The density of states near the Fermi level and distance to the site's neighbours shown for these 6 point defects in crystals that contain titanium are calculated values, obtained with PBEsol in VASP.

```
crystal   crystal structure                      defect  DOS within 0.4 eV of the Fermi level (states/eV per atom)  mean distance to neighbours (Å)
HfTiCN                 P4mm                      25% Zr                                                       0.26                            2.240
TiTaC2               P4/mmm  Mn-doped, cell of 32 atoms                                                       0.34                            2.156
TiH2               fluorite   O-doped, cell of 24 atoms                                                       0.44                            1.929
TiOsP                 P-62m                    11.1% Nb                                                       0.60                            2.891
TiAl2Co2               I4mm                      25% Ge                                                       0.78                            2.431
Ti3In              P6_3/mmc  Ag-doped, cell of 24 atoms                                                       1.25                            2.896
```

Of all the crystals listed, Ag-doped Ti3In has the highest density of states near the Fermi level (1.25 states/eV per atom) and HfTiCN with 25% Zr the lowest density of states near the Fermi level (0.26 states/eV per atom). Sorting the table by distance to the site's neighbours reveals a broad trend: crystals with a larger distance to the site's neighbours mostly have a higher density of states near the Fermi level too. HfTiCN with 25% Zr and O-doped TiH2 do not fit the pattern. The distance to the site's neighbours of HfTiCN with 25% Zr, 2.240 Å, is larger than that of O-doped TiH2, 1.929 Å, but its density of states near the Fermi level is lower: 0.26 states/eV per atom versus 0.44 states/eV per atom.